# Calculated transverse speed of sound and minimum optical phonon frequency for crystals that contain arsenic

The table below lists the transverse speed of sound and minimum optical phonon frequency of 19 crystals that contain arsenic, as calculated with PET-OMAD-S in UPET 0.3.1.

<table>
<tr><th>crystal</th><th>transverse speed of sound (km/s)</th><th>min. optical phonon at Γ (cm⁻¹)</th></tr>
<tr><td>B3AsPN (P3m1)</td><td>5.24</td><td>153.9</td></tr>
<tr><td>Nb2AsP (Imm2)</td><td>3.39</td><td>149.7</td></tr>
<tr><td>Nb6AsP5 (Imm2)</td><td>3.63</td><td>118.3</td></tr>
<tr><td>Nb6As5P (C2)</td><td>3.15</td><td>105.0</td></tr>
<tr><td>Al3AsPN (Imm2)</td><td>3.83</td><td>98.7</td></tr>
<tr><td>Sc2AsN (Cm)</td><td>2.38</td><td>91.9</td></tr>
<tr><td>Al4AsP3 (Amm2)</td><td>3.85</td><td>76.4</td></tr>
<tr><td>Ga6SbAsP4 (C222)</td><td>2.93</td><td>70.5</td></tr>
<tr><td>Al2GaSbAs2 (I-4m2)</td><td>2.71</td><td>66.5</td></tr>
<tr><td>MgSiAs2 (P3m1)</td><td>2.19</td><td>62.4</td></tr>
<tr><td>Al3SbAs3P (Pm)</td><td>2.55</td><td>56.2</td></tr>
<tr><td>MgSnAs2 (P3m1)</td><td>1.94</td><td>46.3</td></tr>
<tr><td>Y2GaSn2As (Amm2)</td><td>1.92</td><td>44.8</td></tr>
<tr><td>Sr6GaAs5 (P6_3/mcm)</td><td>2.19</td><td>41.8</td></tr>
<tr><td>Al3Ga2BAs6 (P3m1)</td><td>2.96</td><td>39.2</td></tr>
<tr><td>AlIn2As3 (P3m1)</td><td>2.33</td><td>38.0</td></tr>
<tr><td>Ga2In3AsP4 (R3m)</td><td>2.61</td><td>36.0</td></tr>
<tr><td>Al4Ga2As3N3 (P3m1)</td><td>2.56</td><td>33.4</td></tr>
<tr><td>As2Se5 (Fdd2)</td><td>1.17</td><td>21.6</td></tr>
</table>

In general, a higher transverse speed of sound goes together with a higher minimum optical phonon frequency. Not every pair follows this pattern. For Al3Ga2BAs6 the transverse speed of sound is 2.96 km/s and for Sc2AsN it is 2.38 km/s, so Al3Ga2BAs6 has the higher transverse speed of sound, yet the minimum optical phonon frequency of Al3Ga2BAs6, 39.2 cm⁻¹, is lower than the 91.9 cm⁻¹ of Sc2AsN. Another case that does not follow the tendency concerns Al4Ga2As3N3 and MgSnAs2. Al4Ga2As3N3 has the higher transverse speed of sound of the two (2.56 km/s compared with 1.94 km/s), whereas its minimum optical phonon frequency is lower, at 33.4 cm⁻¹ compared with 46.3 cm⁻¹ for MgSnAs2. The highest minimum optical phonon frequency is found for B3AsPN and the lowest for As2Se5. Whether all of these crystals can actually be made is not shown by calculations of this kind, and some of them exist only on paper.